# Table of volume per atom, longitudinal speed of sound, minimum optical phonon frequency and transverse speed of sound for crystals of space group P2/m

The table lists the volume per atom, longitudinal speed of sound, minimum optical phonon frequency and transverse speed of sound of 7 crystals of space group P2/m, as calculated with SevenNet-l3i5 in SevenNet 0.13.0.

| crystal | volume per atom (Å³) | longitudinal speed of sound (km/s) | min. optical phonon at Γ (cm⁻¹) | transverse speed of sound (km/s) |
|---|---|---|---|---|
| AlGaSnO5 | 11.696 | 6.804 | 66.30 | 3.6 |
| SiGe5 | 23.102 | 4.878 | 62.51 | 2.6 |
| TaNbMo2 | 16.985 | 4.972 | 109.14 | 2.0 |
| CoNi2IrSi8 | 13.712 | 5.540 | 59.01 | 2.0 |
| Sn6Se5S | 27.310 | 3.686 | -57.76 | 1.9 |
| CoNi2Pd | 12.171 | 5.706 | 66.08 | 2.8 |
| MnCoB8 | 7.298 | 8.845 | 141.55 | 5.0 |

The highest longitudinal speed of sound in the table is found for MnCoB8 (8.845 km/s), the lowest for Sn6Se5S (3.686 km/s). The crystal ranked first in longitudinal speed of sound is ranked last in volume per atom, and this reversal holds for every crystal in the table. As is customary, imaginary phonon frequencies are reported here with a negative sign. A structure for which they appear is not stable in the form considered.